Listed below are 8 crystals of four elements together with their minimum direct gaps, as calculated in VASP at the r2SCAN level. The geometries used here come from an earlier relaxation with PBE. The mean atomic mass is simply read off from the formula of each crystal, not obtained from the calculations.

| crystal | minimum direct gap (eV) | mean atomic mass (u) |
|---|---|---|
| YAl2InN4 (Pmm2) | 0.873 | 39 |
| Ti3NiPt2Ge3 (I-4m2) | 0.876 | 90 |
| Al5InAs3P3 (Cm) | 1.654 | 47 |
| Ta2NbSbO10 (Pm) | 2.272 | 53 |
| K2TaNbO6 (P4mm) | 2.710 | 45 |
| CsPbI2Cl (Pmmm) | 2.822 | 126 |
| Sr2NbGaO6 (Fm-3m) | 3.715 | 43 |
| BaSrZr2O6 (I-42m) | 3.983 | 50 |

In this table there is no clear relation between the minimum direct gap and the mean atomic mass. The largest minimum direct gap in the table belongs to BaSrZr2O6, at 3.983 eV, and the smallest to YAl2InN4, at 0.873 eV. The 4 crystals that contain oxygen have a mean minimum direct gap of 3.170 eV, the others a mean of 1.556 eV.